### Comparing mean nearest-neighbour distance and elastic constant C33 across crystals of space group P-3m1

I calculated the mean nearest-neighbour distance and elastic constant C33 of 6 crystals of space group P-3m1 with LDA. The program used was GPAW 26.7.0. The results are collected in the table.

| crystal | mean nearest-neighbour distance (Å) | C33 (GPa) |
|---|---|---|
| TaNbC2 | 2.2420 | 660.88 |
| BaMg2Bi2 | 3.0353 | 65.24 |
| CaHg2Sb2 | 2.8896 | 68.13 |
| BaCa2Bi2 | 3.2256 | 39.57 |
| BaMg2Sb2 | 2.9706 | 73.60 |
| BaMg2As2 | 2.7946 | 97.63 |

The largest mean nearest-neighbour distance in the table belongs to BaCa2Bi2 (3.2256 Å). The smallest mean nearest-neighbour distance belongs to TaNbC2 (2.2420 Å). Crystals with a higher elastic constant C33 tend to have a smaller mean nearest-neighbour distance. This is a general trend and not a strict rule.

One exception can be seen when BaMg2Sb2 is compared with CaHg2Sb2. BaMg2Sb2 has the higher elastic constant C33, 73.60 GPa against 68.13 GPa. But its mean nearest-neighbour distance is larger, 2.9706 Å against 2.8896 Å. The crystals BaMg2As2 2.7946 Å, BaMg2Sb2 2.9706 Å, BaMg2Bi2 3.0353 Å differ in only one element. This element moves down the group, and the mean nearest-neighbour distance increases each time.